### Calculated values for crystals that contain selenium, volume per atom, formation energy and density

The following table gives calculated volume per atom, formation energy and density for 18 crystals that contain selenium. The calculations used PBE+D4 and were carried out in CP2K 2026.2.

| crystal | volume per atom (Å³) | formation energy (eV/atom) | density (g/cm³) |
|---|---|---|---|
| In4TeSe2S (P3m1) | 30.2 | -0.4582 | 5.34 |
| Hg4Te3Se (P-43m) | 34.2 | -0.0917 | 7.68 |
| ZnIn2Se4 (spinel) | 25.1 | -0.5361 | 5.78 |
| BiSe3 (P4/mmm) | 25.6 | 0.1671 | 7.24 |
| Bi3Te2Se (P-3m1) | 32.4 | -0.2393 | 8.20 |
| ZnIn2Se4 (I-42m) | 27.0 | -0.5725 | 5.37 |
| Bi2Sb2Te3Se3 (Pm) | 30.3 | -0.2563 | 7.02 |
| CdSe (wurtzite) | 28.9 | -0.5519 | 5.50 |
| Li3PSe2S2 (Fmm2) | 20.6 | -0.8642 | 2.76 |
| ZnCd3Te2SeS (Cm) | 29.2 | -0.5007 | 5.47 |
| Ga2TeSe (P-6m2) | 27.3 | -0.4559 | 5.27 |
| BiSb3Te2Se2S2 (Cm) | 28.3 | -0.2505 | 6.18 |
| Cd2HgSeS2 (P3m1) | 26.9 | -0.4932 | 5.85 |
| BiSb3TeSe2S3 (Cm) | 26.3 | -0.2787 | 6.03 |
| In2Se2S (P3m1) | 24.7 | -0.5506 | 5.64 |
| As2Te2Se (R3m) | 25.3 | -0.0406 | 6.36 |
| Sb2Se2O (P4/nmm) | 22.1 | -0.5110 | 6.27 |
| Cu2AuAsSe2S2 (Cmm2) | 21.1 | -0.0659 | 6.11 |

The table shows a positive tendency between density and formation energy. A higher density mostly comes with a higher formation energy. When ZnIn2Se4 (spinel) and Ga2TeSe are compared, the tendency is reversed: ZnIn2Se4 (spinel) has the higher density, 5.78 g/cm³ against 5.27 g/cm³, yet its formation energy is lower, -0.5361 eV/atom against -0.4559 eV/atom. The highest density in the table belongs to Bi3Te2Se, and the lowest density belongs to Li3PSe2S2. Although the density of As2Te2Se (6.36 g/cm³) almost matches that of Sb2Se2O (6.27 g/cm³), the formation energy does not: -0.0406 eV/atom against -0.5110 eV/atom.